# Mean nearest-neighbour distance and band gap of crystals of space group Pmm2 that contain sulfur

For 10 crystals of space group Pmm2 that contain sulfur the mean nearest-neighbour distance and band gap were computed with r2SCAN, using the unnamed plane-wave code, and the results are listed below.

```
crystal,mean nearest-neighbour distance (Å),band gap (eV)
CdPbSeS,2.67,1.15
Ru2AsS,2.40,0.00
Zn4TeSe2S,2.42,1.48
Zr3TiS8,2.44,1.10
Nb2SeS,2.54,0.00
MgZn5S6,2.34,2.85
ScGeBiTe2S2,2.60,0.00
ZrHfTi2S8,2.41,0.78
MgZr2PbS6,2.45,1.83
Cd4SeS3,2.56,1.33
```

In this table there is no clear relation between the mean nearest-neighbour distance and the band gap.